## Calculated effective hole mass and band gap of crystals that contain oxygen

Calculations with TASK in GPAW were carried out for 9 crystals that contain oxygen, and the resulting effective hole mass and band gap are tabulated below. The geometries were taken from an earlier relaxation carried out with PBE. The mean atomic mass is included for reference. It is fixed by the formula and does not come from the calculations.

| crystal | structure | hole mass (mₑ) | mean atomic mass (u) | band gap (eV) |
|---|---|---|---|---|
| GeSnO4 | Cmmm | 1.296 | 43 | 2.035 |
| MgTi2GeO6 | R3 | 3.698 | 29 | 2.073 |
| Zr2TiSiO8 | Cmm2 | 2.234 | 32 | 2.992 |
| BaCaTi2O6 | Imm2 | 1.427 | 37 | 3.255 |
| ZrSnO4 | Cmmm | 1.942 | 46 | 3.423 |
| SnSiO4 | Cmmm | 1.413 | 35 | 3.541 |
| ZrHfPb2O6 | P4mm | 0.717 | 78 | 3.592 |
| HfSnO4 | Cmmm | 1.777 | 60 | 3.662 |
| Zr2SiGeO8 | Cmm2 | 2.010 | 34 | 3.788 |

On the whole, a higher mean atomic mass is accompanied by a smaller effective hole mass, though some exceptions occur. The trend does not hold for ZrSnO4 and SnSiO4: although ZrSnO4 has the higher mean atomic mass of the two (46 u against 35 u), its effective hole mass of 1.942 mₑ is larger than the 1.413 mₑ of SnSiO4. The effective hole mass ranges from 0.717 mₑ for ZrHfPb2O6 to 3.698 mₑ for MgTi2GeO6.